For this report I calculated the volume per atom, band gap and density of 9 crystals of space group R3m that contain nitrogen with WC, using Quantum ESPRESSO 7.5, and the results are collected in the table. I did not calculate the mean atomic mass, since it can be worked out from the chemical formula alone.

```
crystal  volume per atom (Å³)  band gap (eV)  mean atomic mass (u)  density (g/cm³)
NaCNO                    14.6          4.464                  16.3             1.85
LaAgNCl                  19.8          1.496                  74.1             6.21
BaSrBrN                  26.0          1.486                  79.7             5.09
BaSrIN                   28.3          1.484                  91.5             5.36
BaSrNCl                  24.6          1.452                  68.6             4.63
AgNO3                    12.1          1.440                  34.0             4.66
B2AsN                     9.7          0.000                  27.6             4.71
B2SbN                    11.9          0.000                  39.3             5.51
MgSnN2                   14.1          0.000                  42.8             5.02
```

Although the band gap of LaAgNCl (1.496 eV) hardly differs from that of BaSrIN (1.484 eV), the volume per atom is 19.8 Å³ in one case and 28.3 Å³ in the other. When I compared the band gap with the volume per atom, a larger band gap was most of the time linked to a larger volume per atom. An example that breaks the pattern is NaCNO compared with BaSrIN. Its band gap (4.464 eV) is larger than that of BaSrIN (1.484 eV), and still its volume per atom (14.6 Å³) is smaller than the 28.3 Å³ of BaSrIN.

Whether all of these crystals can be made is not something calculations of this kind can show, and some are known only on paper.